Crystals of space group P3m1 that contain carbon compared by formation energy and volume per atom

The table lists 12 crystals of space group P3m1 that contain carbon with their formation energy and volume per atom. We calculate all values with LDA in SIESTA.

```
crystal      formation energy (eV/atom)  volume per atom (Å³)
GePb8C7                          1.4127                19.827
SiPb3C2                          0.8275                20.014
SiSn3C2                          0.5237                18.405
HfSnPbC                          0.3514                21.717
ZrSiSnC                          0.2650                17.421
Zr3Ge2Sn3C4                      0.2524                18.899
Zr3Ta3Ge2C4                      0.0068                16.862
Hf3Ta3Ge2C4                     −0.0017                16.523
HfSiC2                          −0.1102                12.762
HfTiSi4C6                       −0.1145                11.468
VPbCO                           −0.5294                15.180
BaGeCO                          −0.7086                17.200
```

- The formation energy and the volume per atom tend to rise together. A higher formation energy usually goes with a larger volume per atom.
- An exception is HfSiC2 against BaGeCO: HfSiC2 has the higher formation energy of the two (−0.1102 eV/atom against −0.7086 eV/atom), yet its volume per atom of 12.762 Å³ is smaller than that of BaGeCO (17.200 Å³).
- The volume per atom of HfSnPbC is 21.717 Å³. This is the largest value here. The smallest value belongs to HfTiSi4C6, at 11.468 Å³.